### Results for films with (110) faces: work function and density of states near the Fermi level

Below are calculated values of work function and density of states near the Fermi level for 16 films with (110) faces. All calculations used PBEsol in GPAW 26.7.0.

```
crystal       crystal structure                     film  work function (eV)  DOS within 0.2 eV of the Fermi level (states/eV per atom)
MnPtAs(110)        half-Heusler                    8.4 Å               4.597                                                      0.385
Au(110)                     bcc                    4.6 Å               5.454                                                      0.318
MnCoB4(110)                Pmm2                    7.1 Å               5.254                                                      0.423
TiMoSi4(110)               F222                    6.1 Å               4.317                                                      0.617
MnFe3(110)               P4/mmm                    3.9 Å               4.222                                                      1.139
NbMo(110)             CsCl type                    6.8 Å               4.641                                                      1.152
AuPt(110)                     –   8 Å, Au at the surface               5.583                                                      0.903
LiMg(110)             CsCl type                    9.7 Å               3.573                                                      0.504
TiAu2(110)               I4/mmm                    7.2 Å               4.771                                                      0.855
Zr2HfN3(110)             I4/mmm                    6.8 Å               2.246                                                      0.334
Nb6C5(110)                 C2/m                   13.5 Å               3.357                                                      0.433
FeCoB(110)                 Fmmm                    3.5 Å               4.508                                                      0.823
MnAu4(110)                 I4/m                    4.6 Å               5.036                                                      0.328
Ca2ZnHg(110)                  –  10 Å, Zn at the surface               3.139                                                      0.793
CuTe(110)             rock salt                    5.7 Å               4.721                                                      0.744
Mg2CdAu(110)            Heusler                    7.1 Å               4.093                                                      0.381
```

No clear relation between the work function and the density of states near the Fermi level is apparent in these data. MnPtAs(110) and FeCoB(110) have nearly the same work function (4.597 eV and 4.508 eV) but clearly different densities of states near the Fermi level (0.385 states/eV per atom and 0.823 states/eV per atom). The density of states near the Fermi level is highest for NbMo(110), at 1.152 states/eV per atom, and lowest for Au(110), at 0.318 states/eV per atom.